Mean nearest-neighbour distance, effective hole mass and band gap for crystals of space group Imm2

The table holds calculated mean nearest-neighbour distance, effective hole mass and band gap. It covers 14 crystals of space group Imm2. The method is PBE, and the program is VASP. The mean atomic mass follows directly from the formula of each crystal.

| crystal | mean atomic mass (u) | mean nearest-neighbour distance (Å) | hole mass (mₑ) | band gap (eV) |
|---|---|---|---|---|
| GaB2As3 | 52.7 | 2.1529 | 0.200 | 0.5 |
| Zn3Cd4Se7 | 85.6 | 2.5621 | 0.202 | 0.6 |
| Zn3Cd4Te7 | 109.9 | 2.7497 | 0.174 | 0.7 |
| LiAgPdO2 | 50.6 | 2.0670 | 0.790 | 0.7 |
| Na2Bi2SeS3 | 79.9 | 2.8384 | 0.158 | 0.8 |
| Al6BAs6P | 46.7 | 2.3988 | 0.282 | 1.0 |
| MgZn2Hg2S5 | 71.7 | 2.4188 | 0.308 | 1.0 |
| Mg2HgTe3 | 105.3 | 2.8273 | 0.276 | 1.1 |
| YScInN3 | 48.5 | 2.3103 | 0.634 | 1.2 |
| Zn3Cd4S7 | 62.2 | 2.4411 | 0.395 | 1.2 |
| Mg4CdSe4S | 55.8 | 2.5526 | 0.491 | 2.2 |
| Hf2SiSnO8 | 52.6 | 1.9301 | 1.979 | 2.4 |
| BaCaTi2O6 | 36.9 | 2.0159 | 1.431 | 2.5 |
| LaScAl2O6 | 33.4 | 1.9770 | 1.116 | 3.7 |

The mean nearest-neighbour distances mostly run against the effective hole masses. A crystal with a larger effective hole mass usually has a smaller mean nearest-neighbour distance. Compare Mg4CdSe4S with GaB2As3. The effective hole mass of Mg4CdSe4S, 0.491 mₑ, is larger than the 0.200 mₑ of GaB2As3. The mean nearest-neighbour distance of Mg4CdSe4S, 2.5526 Å, is larger than the 2.1529 Å of GaB2As3. This goes against the tendency. The effective hole mass ranges from 0.158 mₑ for Na2Bi2SeS3 to 1.979 mₑ for Hf2SiSnO8. For the 4 crystals that contain oxygen, the effective hole mass averages 1.329 mₑ. For all others it averages 0.312 mₑ.

The data do not establish that all of these crystals can be made. A number of them have only been calculated.